The following table contains calculated elastic constant C33, mean nearest-neighbour distance and Poisson's ratio for 12 crystals of four elements. All calculations used PET-OMat-S and were run in UPET 0.3.1.

| crystal | C33 (GPa) | mean nearest-neighbour distance (Å) | Poisson's ratio |
|---|---|---|---|
| Al2GaB2N5 (R3m) | 592 | 1.71 | 0.29 |
| GaBPN (P3m1) | 426 | 1.79 | 0.20 |
| Zr2Hf2VN5 (R-3m) | 392 | 2.23 | 0.26 |
| Al2Ni2CuPt (P4mm) | 195 | 2.50 | 0.36 |
| ScMn2BiO6 (R3) | 156 | 2.04 | 0.30 |
| CdSnTeS (P4/mmm) | 125 | 2.89 | 0.29 |
| Zn3HgSeS3 (P3m1) | 118 | 2.40 | 0.32 |
| ZnAlSbSe (R3m) | 101 | 2.54 | 0.27 |
| Al2InSbP2 (I-4m2) | 91 | 2.50 | 0.27 |
| Mn4Hg2SeS5 (P3m1) | 86 | 2.48 | 0.37 |
| CrCuAsBr (R3m) | 85 | 2.41 | 0.35 |
| CsSnBrCl2 (P4/mmm) | 44 | 3.08 | 0.31 |

The elastic constant C33 ranges from 44 GPa for CsSnBrCl2 to 592 GPa for Al2GaB2N5. On the whole, the elastic constant C33 tends to be lower where the mean nearest-neighbour distance is larger.

A comparison of CdSnTeS and CrCuAsBr runs against this tendency. CdSnTeS has the larger mean nearest-neighbour distance of the two (2.89 Å against 2.41 Å), while its elastic constant C33 (125 GPa) is higher than that of CrCuAsBr (85 GPa). The 3 crystals that contain nitrogen have a mean elastic constant C33 of 470 GPa, compared with 111 GPa for the remainder.